Films that contain chromium: net spin moment per atom and density of states near the Fermi level

The table lists the net spin moment per atom and density of states near the Fermi level of 6 films that contain chromium, calculated with LDA in VASP. The structures used here come from an earlier relaxation with PBE.

```json
[
  {"crystal": "MnCrTe2(11-20)", "crystal structure": "R3m", "film": "8.9 Å", "net moment per atom (μB)": 1.9, "DOS within 0.2 eV of the Fermi level (states/eV per atom)": 1.0},
  {"crystal": "CrFeTe2(010)", "crystal structure": "Imm2", "film": "5.7 Å", "net moment per atom (μB)": 1.7, "DOS within 0.2 eV of the Fermi level (states/eV per atom)": 0.9},
  {"crystal": "CrSb2(101)", "crystal structure": "I4/mcm", "film": "8.6 Å", "net moment per atom (μB)": 0.7, "DOS within 0.2 eV of the Fermi level (states/eV per atom)": 0.9},
  {"crystal": "TiCrN2(110)", "crystal structure": "P4/mmm", "film": "8.4 Å", "net moment per atom (μB)": 0.6, "DOS within 0.2 eV of the Fermi level (states/eV per atom)": 0.6},
  {"crystal": "Cr2W3N5(11-20)", "crystal structure": "–", "film": "7 Å, Cr at the surface", "net moment per atom (μB)": 0.5, "DOS within 0.2 eV of the Fermi level (states/eV per atom)": 0.6},
  {"crystal": "Cr3Fe2B5(001)", "crystal structure": "–", "film": "7 Å, Fe at the surface", "net moment per atom (μB)": 0.3, "DOS within 0.2 eV of the Fermi level (states/eV per atom)": 0.7}
]
```

There is a general tendency for the net spin moment per atom to be larger where the density of states near the Fermi level is higher. The tendency does not hold for Cr3Fe2B5(001) and TiCrN2(110). The density of states near the Fermi level of Cr3Fe2B5(001), 0.7 states/eV per atom, is higher than that of TiCrN2(110), 0.6 states/eV per atom, but its net spin moment per atom, 0.3 μB, is smaller than the 0.6 μB of TiCrN2(110).